Calculated work function and density of states near the Fermi level for films that contain silicon

The table gives work function and density of states near the Fermi level for 9 films that contain silicon, calculated with PBE in GPAW 26.7.0. The crystal structures were relaxed beforehand with PBEsol.

| crystal | crystal structure | film | work function (eV) | DOS within 0.2 eV of the Fermi level (states/eV per atom) |
|---|---|---|---|---|
| ZrSi(010) | Pnma | 7.5 Å | 3.540 | 0.46 |
| TiSi(010) | Cmmm | 22.7 Å | 3.595 | 0.61 |
| NbSi2(0001) | P6_422 | 6.6 Å | 4.056 | 0.90 |
| TiNbSi4(010) | Amm2 | 3.5 Å | 4.624 | 0.95 |
| W2MoSi5Ge(010) | Cm | 6.8 Å | 4.288 | 0.70 |
| CaSi2(10-11) | R-3m | 9.7 Å | 3.913 | 0.54 |
| HfTiSi2Ge2(100) | C2 | 4.3 Å | 4.213 | 0.65 |
| WSiC2(11-20) | P3m1 | 9.3 Å | 4.555 | 0.35 |
| WMoSi4(100) | Cmmm | 9.1 Å | 4.272 | 0.45 |

Of all entries, TiNbSi4(010) has the largest work function (4.624 eV) and ZrSi(010) the smallest (3.540 eV). Knowing the work function of a crystal here says little about its density of states near the Fermi level.

W2MoSi5Ge(010) and WMoSi4(100) match in work function (4.288 eV against 4.272 eV) but not in density of states near the Fermi level (0.70 states/eV per atom against 0.45 states/eV per atom). The 3 crystals that contain tungsten have a mean work function of 4.372 eV, the others one of 3.990 eV.